# Calculated minimum direct gap and surface energy of films with (0001) faces that contain oxygen

For 15 films with (0001) faces that contain oxygen, the minimum direct gap and surface energy given below were calculated with PBEsol in Quantum ESPRESSO.

```
crystal,crystal structure,film,minimum direct gap (eV),surface energy (J/m²)
La2O3(0001),P-3m1,18.1 Å,3.971,0.8
Rh2O3(0001),R-3c,9.2 Å,0.422,1.5
Bi2O3(0001),R-3c,4.6 Å,1.890,0.6
CaSnO3(0001),R-3,5.1 Å,2.981,0.8
CdSnO3(0001),R-3,5.0 Å,1.983,0.6
Ga3NO3(0001),P6_3/m,6.2 Å,1.685,1.1
InCu3O2(0001),R-3m,6.5 Å,0.880,0.1
Y2O3(0001),R-3c,10.0 Å,2.573,1.5
MgSnO3(0001),R-3,18.8 Å,2.943,1.0
GaInO3(0001),R-3,9.4 Å,1.911,1.2
LiNbO3(0001),R-3,4.7 Å,4.089,0.3
Ga2O3(0001),R-3c,9.0 Å,2.960,1.1
Sc2O3(0001),R-3c,9.4 Å,4.224,1.3
In2O3(0001),P3_121,4.9 Å,1.156,1.3
ZnSnO3(0001),R-3,14.0 Å,1.854,0.5
```

Across the table, the surface energy varies without evident dependence on the minimum direct gap. Although the minimum direct gap is almost equal for the two crystals (1.890 eV for Bi2O3(0001), 1.911 eV for GaInO3(0001)), they differ clearly in surface energy (0.6 J/m² against 1.2 J/m²).